This table gives the formation energy and density of states near the Fermi level of 7 crystals of space group P6_3mc. The values come from PBE calculations run in VASP. The mean atomic mass was taken from the formula, not from the calculations.

| crystal | mean atomic mass (u) | formation energy (eV/atom) | DOS within 0.2 eV of the Fermi level (states/eV per atom) |
|---|---|---|---|
| ScNbInC | 66.17 | -0.585 | 0.35 |
| NbMoCN | 53.72 | -0.535 | 0.28 |
| YNbInC | 77.16 | -0.460 | 0.42 |
| LaNbInC | 89.66 | -0.293 | 0.74 |
| NbTlSn2 | 133.68 | 0.262 | 0.57 |
| NbTlGe2 | 110.64 | 0.292 | 0.48 |
| VSbC2 | 49.18 | 0.777 | 0.59 |

As a rule, a higher formation energy comes with a higher density of states near the Fermi level. The trend is clear but not strict. NbTlGe2 and LaNbInC go against this tendency. NbTlGe2 has the higher formation energy of the two (0.292 eV/atom against -0.293 eV/atom). Yet its density of states near the Fermi level is lower (0.48 states/eV per atom against 0.74 states/eV per atom). The highest density of states near the Fermi level in the table belongs to LaNbInC, at 0.74 states/eV per atom. The lowest belongs to NbMoCN, at 0.28 states/eV per atom. Consider the series ScNbInC 0.35 states/eV per atom, YNbInC 0.42 states/eV per atom, LaNbInC 0.74 states/eV per atom. One element moves down its group, and the density of states near the Fermi level rises at every step.